The table lists mean nearest-neighbour distance, minimum optical phonon frequency and formation energy for 17 crystals that contain oxygen. All values were calculated with MACE-MPA-0 in MACE 0.3.16.

| crystal | mean nearest-neighbour distance (Å) | min. optical phonon at Γ (cm⁻¹) | formation energy (eV/atom) |
|---|---|---|---|
| Cu4SiCO6 (C2) | 1.612 | 56.4 | -1.1616 |
| Si2GeSnO8 (P3) | 1.690 | -64.1 | -2.2761 |
| SiAs2O7 (P6_3/m) | 1.718 | -29.8 | -1.6955 |
| Hf2Al2O7 (C2/m) | 1.818 | -43.2 | -3.2616 |
| Li6MgO4 (P6_3mc) | 1.925 | -162.4 | -1.9475 |
| MgZn2GeO4 (Ima2) | 2.006 | -227.3 | -1.6144 |
| CaZn5O6 (Cm) | 2.018 | 74.9 | -1.7738 |
| ZnCu3O4 (Cmmm) | 2.018 | -243.7 | -0.7467 |
| LuSc2AlO6 (P-6m2) | 2.020 | -108.6 | -3.4393 |
| LaMgScO4 (Aem2) | 2.044 | -189.2 | -3.2379 |
| KLaTi2O6 (Amm2) | 2.075 | 57.6 | -3.2019 |
| SrZrTiPbO6 (P4mm) | 2.099 | -65.8 | -2.9266 |
| ZrIn2SnO6 (R32) | 2.108 | -258.2 | -1.8792 |
| GdScO3 (P3m1) | 2.178 | 134.5 | -3.5463 |
| K2ScTa2O8 (P4/mmm) | 2.219 | -294.0 | -2.4985 |
| Ca8Bi3PO2 (Amm2) | 2.671 | 22.1 | -1.5772 |
| Rb3K3Ag2O2 (P4mm) | 2.928 | 34.7 | -0.6042 |

Formation energy and minimum optical phonon frequency do not follow each other in any clear way in this set. A similar formation energy does not mean a similar minimum optical phonon frequency. LaMgScO4 and KLaTi2O6 show this: -3.2379 eV/atom and -3.2019 eV/atom, but -189.2 cm⁻¹ and 57.6 cm⁻¹. Split the table in two. The 3 crystals that contain magnesium average -193.0 cm⁻¹ in minimum optical phonon frequency, the others -51.9 cm⁻¹. GdScO3 has the highest minimum optical phonon frequency in the table, at 134.5 cm⁻¹. K2ScTa2O8 has the lowest minimum optical phonon frequency, at -294.0 cm⁻¹.

Some entries in the table are negative. These are imaginary frequencies, written with a minus sign. They tell us that the structure is unstable as given.